**Calculated ionisation energy and band gap of films with (110) faces**

The table below gives calculated ionisation energy and band gap for 7 films with (110) faces, obtained with PBEsol as implemented in VASP. The crystal structures had been relaxed beforehand with PBE, not with the method used for these calculations.

```
crystal,crystal structure,film,ionisation energy (eV),band gap (eV)
NbBO4(110),I4_1/amd,8.9 Å,7.88,2.559
TiC(110),zinc blende,6.7 Å,3.81,0.330
Rb2KScH6(110),Fm-3m,6.5 Å,4.40,2.866
Ge(110),diamond,"10.2 Å, H-capped",4.37,0.537
CsAu(110),CsCl type,15.5 Å,3.86,1.243
Si(110),diamond,"11.6 Å, H-capped",4.66,0.878
AlHO2(110),Pnma,6.9 Å,5.97,3.106
```

Of the crystals listed, TiC(110) has the lowest ionisation energy (3.81 eV) and NbBO4(110) the highest (7.88 eV). As a rule, though not without exception, a larger band gap is accompanied by a higher ionisation energy in this set. Rb2KScH6(110) and NbBO4(110) go against this tendency. The band gap of Rb2KScH6(110) is larger (2.866 eV compared with 2.559 eV), but its ionisation energy, at 4.40 eV, is lower than the 7.88 eV of NbBO4(110).